**Computed mean nearest-neighbour distance, minimum optical phonon frequency and maximum zone-centre phonon frequency without LO shift of crystals that contain fluorine**

Calculations with PET-MAD-S 1.6, run in UPET 0.3.1, gave the mean nearest-neighbour distance, minimum optical phonon frequency and maximum zone-centre phonon frequency without LO shift of 11 crystals that contain fluorine, which are listed in the table.

```
crystal    structure  mean nearest-neighbour distance (Å)  min. optical phonon at Γ (cm⁻¹)  max. phonon at Γ, no LO shift (cm⁻¹)
SrPbF4        P4/mmm                               2.5274                               77                                334.39
Ca2ClF3          R3m                               2.3620                              102                                380.29
Cs3RbF4         Cmmm                               2.9267                               45                                240.12
MgCdH3F         Amm2                               1.9520                               93                               1439.68
LiMgAlF6        P312                               1.8513                              191                                578.29
Na3Li2F5        R-3m                               2.1613                               83                                564.23
CsHfTlF6        P3m1                               2.2055                               36                                567.53
Cs2CuPdF6      Fm-3m                               2.2901                             −225                                353.30
BaAsF           Cmcm                               2.5994                               71                                242.35
Cs2RbYF6       Fm-3m                               2.4629                              −72                                488.24
SrLiAlF6        P312                               1.9032                               93                                584.05
```

Across the table, the mean nearest-neighbour distance was generally smaller for crystals whose maximum zone-centre phonon frequency without LO shift was higher. MgCdH3F did not follow this tendency. Its maximum zone-centre phonon frequency without LO shift was higher than that of LiMgAlF6 (1439.68 cm⁻¹ against 578.29 cm⁻¹), yet its mean nearest-neighbour distance was larger, at 1.9520 Å against 1.8513 Å.

Another exception was found for Cs2RbYF6 and Cs2CuPdF6. Although the maximum zone-centre phonon frequency without LO shift of Cs2RbYF6 was higher (488.24 cm⁻¹, compared with 353.30 cm⁻¹ for Cs2CuPdF6), its mean nearest-neighbour distance of 2.4629 Å was larger than the 2.2901 Å of Cs2CuPdF6. Of the crystals in the table, Cs3RbF4 had the largest mean nearest-neighbour distance, at 2.9267 Å, and LiMgAlF6 the smallest mean nearest-neighbour distance, at 1.8513 Å. Where the table showed a negative phonon frequency, this represented an imaginary mode, and the structure in question was recorded as not stable in this form.